Maximum atomic spin moment and gap between filled and empty levels of point defects in crystals that contain bismuth

Table of maximum atomic spin moment and gap between filled and empty levels, calculated with LDA in CP2K, covering 10 point defects in crystals that contain bismuth. Structures were relaxed beforehand with r2SCAN.

```
crystal	crystal structure	defect	max. spin moment of an atom (μB)	gap between filled and empty levels (eV)
NaTi2BiO6	R3	Na-on-Ti antisite (6-fold site), cell of 30 atoms	0.342	0.00
MnBi2Se4	C2/m	Pb-doped, cell of 28 atoms	4.571	0.00
NaBiF4	R-3m	Zn-doped, cell of 24 atoms	0.068	0.00
BiSeI	Pnma	Te-doped, cell of 24 atoms	0.745	0.16
BiFeO3	R3c	Mn-doped, cell of 30 atoms	3.872	0.24
BiVO4	I4_1/a	6.25% Cl	0.975	0.28
Na3BiO4	P2/c	Ge-doped, cell of 32 atoms	0.494	0.34
Bi2S3	–	Sb-doped, sheet, cell of 30 atoms	0.689	0.38
Mg2BiAsO6	Cmcm	4.17% P	0.721	0.39
MoBiF6	R-3	Bi-on-Mo antisite, cell of 32 atoms	2.858	1.16
```

Plotted against the gap between filled and empty levels, the maximum atomic spin moment would show no clear pattern for these entries.